## Crystals of space group P-62m compared by elastic constant C33, longitudinal speed of sound and shear modulus

For 13 crystals of space group P-62m, the table gives the elastic constant C33, longitudinal speed of sound and shear modulus as calculated with PET-OMat-S in UPET 0.3.1.

| crystal | C33 (GPa) | longitudinal speed of sound (km/s) | shear modulus (GPa) |
|---|---|---|---|
| RuWSi | 372 | 5.79 | 114 |
| Mo6Si2Ge | 296 | 6.01 | 65 |
| FeCoP | 362 | 6.91 | 104 |
| Pd6Si2Ge | 161 | 4.72 | 37 |
| Sc3Al3Ga2Ir | 161 | 5.77 | 67 |
| Zr3Ti3SiGe2 | 178 | 6.00 | 68 |
| CrGaP | 251 | 5.67 | 45 |
| Zr6GaTe2 | 151 | 4.82 | 47 |
| TaMnSi | 251 | 5.69 | 118 |
| CoPdSi | 256 | 5.84 | 74 |
| Ti3Co3SiGe2 | 254 | 6.43 | 84 |
| VPdSi | 176 | 5.90 | 69 |
| RuMoSi | 334 | 6.56 | 103 |

The longitudinal speed of sound ranges from 4.72 km/s for Pd6Si2Ge to 6.91 km/s for FeCoP. On the whole, the crystals with the higher longitudinal speed of sound also have the higher elastic constant C33. Compare Ti3Co3SiGe2 and RuWSi. The longitudinal speed of sound of Ti3Co3SiGe2 is higher, 6.43 km/s against 5.79 km/s, but its elastic constant C33 is lower: 254 GPa against 372 GPa. Likewise, VPdSi has a higher longitudinal speed of sound than CrGaP (5.90 km/s against 5.67 km/s), and still its elastic constant C33 of 176 GPa is lower than the 251 GPa we compute for CrGaP.